We calculate the Young's modulus and bulk modulus of 19 crystals of space group P-3m1 that contain ruthenium. We use PET-OMat-S and run the calculations in UPET. The table below shows the results. Mean atomic mass is a property of the formula. It is not an output of the calculations.

\begin{tabular}{lrrr}
\hline
crystal & Young's modulus (GPa) & mean atomic mass (u) & bulk modulus (GPa) \\
\hline
Al6Ni2Ru & 97.21 & 42 & 113 \\
Al6CoNiRu & 105.36 & 42 & 115 \\
Ni2RuSi6 & 88.33 & 43 & 152 \\
Al6Cu2Ru & 96.04 & 43 & 100 \\
CoRu2Si6 & 107.36 & 48 & 163 \\
NbCrRu4N6 & 196.00 & 53 & 279 \\
Ni3RuSi2 & 181.55 & 56 & 222 \\
RuMoN2 & 306.16 & 56 & 307 \\
CoPtRuSi6 & 104.42 & 58 & 157 \\
MnCo2RuGe2 & 195.14 & 70 & 183 \\
Al2CuRu3 & 233.07 & 70 & 203 \\
HfRu2N3 & 374.75 & 70 & 294 \\
Ni2RuGe6 & 73.65 & 73 & 112 \\
TaRuN2 & 264.76 & 78 & 279 \\
TiNb3Al2Ru6 & 263.58 & 82 & 217 \\
MnCo2RuSn2 & 170.12 & 85 & 161 \\
PdRu4 & 330.35 & 102 & 259 \\
TaRu9W2 & 370.54 & 122 & 280 \\
CoIr2Ru3 & 442.00 & 124 & 279 \\
\hline
\end{tabular}

- As a rule, a higher bulk modulus comes with a higher Young's modulus. The rule is a tendency, not a law.
- An exception is RuMoN2 against CoIr2Ru3: RuMoN2 has the higher bulk modulus of the two (307 GPa against 279 GPa), yet its Young's modulus of 306.16 GPa is lower than that of CoIr2Ru3 (442.00 GPa).
- The 5 crystals that contain nickel have a mean Young's modulus of 109.22 GPa. The others have a mean of 246.74 GPa.
- The Young's modulus ranges from 73.65 GPa for Ni2RuGe6 to 442.00 GPa for CoIr2Ru3.
- Compare NbCrRu4N6 with TaRu9W2. The bulk modulus is almost equal (279 GPa and 280 GPa). The Young's modulus is not (196.00 GPa and 370.54 GPa).